# Minimum direct gaps of crystals that contain aluminium, a worked exercise

The minimum direct gaps of 12 crystals that contain aluminium appear in the table that follows. They come from calculations with HSE06, carried out in VASP 6.6.1. It should be borne in mind that the atomic positions and cell shapes come from a prior relaxation with PBE. The mean atomic mass is not a result of the calculations. It follows directly from the chemical formula.

```
crystal,minimum direct gap (eV),mean atomic mass (u)
Al3InSb4 (Pmm2),1.460,85
Al3Ga2As5 (R3m),1.731,60
Al3InAs4 (P-43m),1.948,62
BaAl4PbTe8 (P422),2.373,105
Al4GaP5 (I-4m2),2.427,33
ScAlP2 (P3m1),2.698,33
Al4C3 (R-3m),2.938,21
ScAlN2 (R3m),4.416,25
Al2GaBN4 (P3m1),4.641,24
GaAl3N4 (Pm),4.740,26
ScAlO3 (R3m),6.066,24
ScAlSi2O7 (C2),6.544,22
```

- Crystals with a higher mean atomic mass tend, on the whole, to have a smaller minimum direct gap.
- Compare GaAl3N4 with Al4C3. The mean atomic mass of GaAl3N4 is higher (26 u against 21 u), while its minimum direct gap is larger (4.740 eV against 2.938 eV).
- A further case runs against the trend. For BaAl4PbTe8 the mean atomic mass is 105 u and for Al3Ga2As5 it is 60 u, so BaAl4PbTe8 has the higher mean atomic mass. Even so, the minimum direct gap of BaAl4PbTe8, 2.373 eV, is larger than the 1.731 eV of Al3Ga2As5.
- Taking the 4 crystals that contain scandium on their own, we find a mean minimum direct gap of 4.931 eV. For the remainder the mean is 2.782 eV.
- Looking down the minimum direct gap column, the values run from 1.460 eV for Al3InSb4 up to 6.544 eV for ScAlSi2O7.